## Young's modulus and elastic constant C13 across crystals that contain ruthenium

Below are Young's modulus and elastic constant C13 of 14 crystals that contain ruthenium. None of the values is measured. They were computed in MACE 0.3.16 with MACE-MPA-0.

\begin{tabular}{lrr}
\hline
crystal & Young's modulus (GPa) & C13 (GPa) \\
\hline
CoRu2W (P4/mmm) & 394.84 & 250.27 \\
Co3NiPtRu5 (P4mm) & 337.28 & 210.30 \\
NbAlRu2 (P4/mmm) & 307.60 & 179.25 \\
AlCoCuRu (P4mm) & 199.18 & 160.95 \\
Ba3ZrRu2O9 (P4/mmm) & 185.84 & 113.87 \\
CuRu (P4/mmm) & 164.91 & 163.77 \\
CoRuSn2 (P6/mmm) & 150.07 & 76.04 \\
LiCuRu2O6 (R32) & 149.03 & 142.34 \\
Cr2PdRuP4 (P-3m1) & 148.91 & 139.18 \\
Hf4Ru2BN (P-3m1) & 143.86 & 104.64 \\
Ta2Ni3Ru2Si8 (R3m) & 95.38 & 161.15 \\
CoPdRuSi6 (I4mm) & 88.76 & 154.59 \\
RuPbO4 (P-42\_1m) & 83.79 & 85.32 \\
SrRuSO2 (P4/mmm) & 64.38 & 62.45 \\
\hline
\end{tabular}

No crystal here exceeds CoRu2W in Young's modulus, at 394.84 GPa. None falls below SrRuSO2, at 64.38 GPa. The elastic constant C13 and the Young's modulus tend to rise together. Crystals with a higher elastic constant C13 mostly have a higher Young's modulus. The trend fails for Ta2Ni3Ru2Si8 and Ba3ZrRu2O9. By elastic constant C13, Ta2Ni3Ru2Si8 is ahead: 161.15 GPa against 113.87 GPa. By Young's modulus, the result is lower for Ta2Ni3Ru2Si8: 95.38 GPa against 185.84 GPa.